Set: 10 crystals that contain nickel. Quantities: Fermi velocities. Source: r2SCAN calculations in the unnamed plane-wave code. The input structures had been relaxed with LDA first. Mean atomic mass is a property of the formula, not an output of the calculations.

| crystal | mean Fermi velocity (×10⁵ m/s) | mean atomic mass (u) |
|---|---|---|
| NiSiAs (half-Heusler) | 6.3 | 54 |
| NiCu3 (R-3m) | 5.8 | 62 |
| CoNiC2 (P4/mmm) | 5.4 | 35 |
| ZnNiTe2 (R3m) | 5.2 | 95 |
| CoNiP2 (P4/mmm) | 4.5 | 45 |
| Al2CoNi (P4/mmm) | 4.0 | 43 |
| CoNiCu2 (P4mm) | 3.9 | 61 |
| CoNiB2 (P4/mmm) | 3.6 | 35 |
| FeNi (CsCl type) | 3.4 | 57 |
| Ni3Pd (Pmm2) | 2.1 | 71 |

In this set, the Fermi velocity does not follow the mean atomic mass.